## Maximum atomic spin moment and surface energy for a set of films with (0001) faces

Using PBE in GPAW, we obtained the maximum atomic spin moment and surface energy of 14 films with (0001) faces. The table shows them.

| crystal | crystal structure | film | max. spin moment of an atom (μB) | surface energy (J/m²) |
|---|---|---|---|---|
| Fe4CoNi2(0001) | R-3m | 5.7 Å | 3.0 | 2.094 |
| TiNiO3(0001) | R-3 | 18.4 Å | 1.6 | 1.387 |
| VAlBi(0001) | P3_112 | 7.2 Å | 2.2 | 0.719 |
| Co3W(0001) | P6_3/mmc | 4.1 Å | 0.8 | 3.130 |
| FeCo2(0001) | P-3m1 | 18.5 Å | 2.5 | 2.252 |
| MnZn3(0001) | P6_3/mmc | 4.3 Å | 3.4 | 0.981 |
| Fe2O3(0001) | R-3c | 8.9 Å | 3.5 | 1.054 |
| Ni(0001) | hcp | 10.2 Å | 0.7 | 1.860 |
| V2O3(0001) | R-3c | 7.2 Å | 1.7 | 1.450 |
| Fe2Ni(0001) | P-3m1 | 9.8 Å | 3.0 | 2.184 |
| GaRu3(0001) | P6_3/mmc | 4.4 Å | 0.0 | 1.616 |
| Co(0001) | P6_3/mmc | 10.1 Å | 1.8 | 2.118 |
| Co3Ir(0001) | P6_3/mmc | 6.2 Å | 1.7 | 2.151 |
| CoCu2(0001) | P-3m1 | 12.7 Å | 1.6 | 1.395 |

For maximum atomic spin moment, Fe2O3(0001) stands at the top with 3.5 μB. GaRu3(0001) stands at the bottom with 0.0 μB. In this table, surface energy and maximum atomic spin moment show no clear relation. On average, the maximum atomic spin moment is 3.0 μB for the 4 crystals that contain iron. For the rest, it is 1.6 μB.